## Calculated volume per atom, effective electron mass, band gap and density of crystals that contain bromine

Below are the calculated volume per atom, effective electron mass, band gap and density of 6 crystals that contain bromine. All values were obtained with r2SCAN+SOC in the unnamed plane-wave code.

```
crystal,structure,volume per atom (Å³),electron mass (mₑ),band gap (eV),density (g/cm³)
CsBr,CsCl type,40.410,0.32,5.021,4.37
CsRbBr2,P4/mmm,37.782,0.33,4.905,4.16
RbBr,CsCl type,35.175,0.33,4.793,3.90
Th2BrN2Cl,P2_1/m,20.549,0.70,2.919,8.18
Th2BrN2Cl,P4mm,20.622,0.71,2.924,8.15
ThBrN,P4/nmm,22.550,0.80,3.027,8.00
```

The order by band gap and the order by volume per atom coincide for every crystal in the table.